## Calculated band gap and effective hole mass of crystals of space group R3m

This table gives the band gap and effective hole mass of 16 crystals of space group R3m. The figures were calculated, using r2SCAN+rVV10 within VASP 6.6.1. Note for reference: the atomic positions and cells were relaxed with PBEsol before these calculations were run. These results do not tell us which of the crystals can be made. Some of them exist only on paper.

\begin{tabular}{lrr}
\hline
crystal & band gap (eV) & hole mass (mₑ) \\
\hline
Y2ScGaN4 & 0.9 & 0.648 \\
Cs2CdPbBr3Cl3 & 2.6 & 0.577 \\
ZrSiC2 & 1.2 & 0.804 \\
Mg4HgTe5 & 1.1 & 0.259 \\
Al2AsP & 1.6 & 0.336 \\
Sc3PO7 & 5.3 & 2.886 \\
Si2GeN4 & 3.1 & 0.849 \\
Si9Ge & 0.7 & 0.210 \\
TiSiC2 & 1.5 & 1.388 \\
AlIn4P5 & 1.4 & 0.225 \\
Mg5Se2S3 & 3.3 & 0.763 \\
Cd5Se2S3 & 1.1 & 0.341 \\
Cd5Te4Se & 0.8 & 0.212 \\
TiSi2N4 & 2.0 & 0.967 \\
Cu2IBr & 1.0 & 0.503 \\
Sc2AlGa2N5 & 1.1 & 0.678 \\
\hline
\end{tabular}

- The largest effective hole mass in the table belongs to Sc3PO7, at 2.886 mₑ, and the smallest to Si9Ge, at 0.210 mₑ.
- The band gap and the effective hole mass tend to rise together: a larger band gap mostly goes with a larger effective hole mass.
- Compare AlIn4P5 with Y2ScGaN4. The band gap is 1.4 eV for AlIn4P5 and 0.9 eV for Y2ScGaN4, so AlIn4P5 has the larger band gap, but its effective hole mass is smaller: 0.225 mₑ against 0.648 mₑ.
- The tendency fails too for Al2AsP relative to Sc2AlGa2N5. The band gap of Al2AsP is larger (1.6 eV and 1.1 eV respectively), but its effective hole mass is smaller (0.336 mₑ and 0.678 mₑ respectively).
- Averaged over the 3 crystals that contain scandium, the effective hole mass is 1.404 mₑ. For the remaining crystals it is 0.572 mₑ.